Calculated formation energy, Fermi velocity and density of states near the Fermi level are given for 8 crystals of space group P4/mmm, using PBEsol as implemented in VASP 6.6.1.

```
crystal	formation energy (eV/atom)	mean Fermi velocity (×10⁵ m/s)	DOS within 0.2 eV of the Fermi level (states/eV per atom)
BeNiPt2	-0.3575	3.564	0.876
Co2NiCu	0.1208	2.477	1.312
CuPbBi2	0.1455	9.361	0.475
TiInP2	-0.3802	5.223	0.521
InPbS2	-0.4707	6.273	0.290
InCu2Au	-0.0633	11.420	0.269
LiYAg2	-0.1565	5.512	0.654
PdIrSi2	-0.3435	5.005	0.635
```

Formation energies range from -0.4707 eV/atom for InPbS2 to 0.1455 eV/atom for CuPbBi2. No clear relation between formation energy and Fermi velocity is apparent in this table. The 3 crystals that contain copper have a mean formation energy of 0.0677 eV/atom, the others -0.3417 eV/atom.